### Crystals that contain cadmium and their calculated mean nearest-neighbour distance, density and formation energy

Calculations with PBE in VASP give the mean nearest-neighbour distance, density and formation energy for the 8 crystals that contain cadmium in the table below. We include the mean atomic mass for reference. It comes from the chemical formula, not from the calculations.

| crystal | mean nearest-neighbour distance (Å) | mean atomic mass (u) | density (g/cm³) | formation energy (eV/atom) |
|---|---|---|---|---|
| Li4ZnCd3As4 (P-43m) | 2.672 | 60.8 | 4.97 | −0.49 |
| CdTe (wurtzite) | 2.866 | 120.0 | 5.49 | −0.46 |
| Ti4AlCdC2 (P-6m2) | 2.330 | 44.4 | 5.06 | −0.66 |
| TiCdSeC (Pmm2) | 2.192 | 62.8 | 5.17 | −0.10 |
| Cd2Pb2Te2SeS (P1) | 2.816 | 125.7 | 6.84 | −0.41 |
| Cd4CuAg7 (P-3m1) | 2.790 | 105.7 | 9.05 | 0.03 |
| Cd3SnTe4 (I4/mmm) | 3.073 | 120.8 | 6.78 | −0.29 |
| K2CdPbSbP (Pc) | 2.969 | 91.8 | 4.22 | −0.27 |

The mean nearest-neighbour distance is largest for Cd3SnTe4, at 3.073 Å, and smallest for TiCdSeC, at 2.192 Å. There is a tendency for the mean nearest-neighbour distance and the mean atomic mass to rise together: crystals with a larger mean nearest-neighbour distance usually have a higher mean atomic mass. K2CdPbSbP and Cd2Pb2Te2SeS go against this. Although K2CdPbSbP has the larger mean nearest-neighbour distance of the two (2.969 Å and 2.816 Å), its mean atomic mass of 91.8 u is lower than the 125.7 u of Cd2Pb2Te2SeS.

The volumes here come from PBE, which usually makes them slightly larger than measured. The densities are then slightly too low.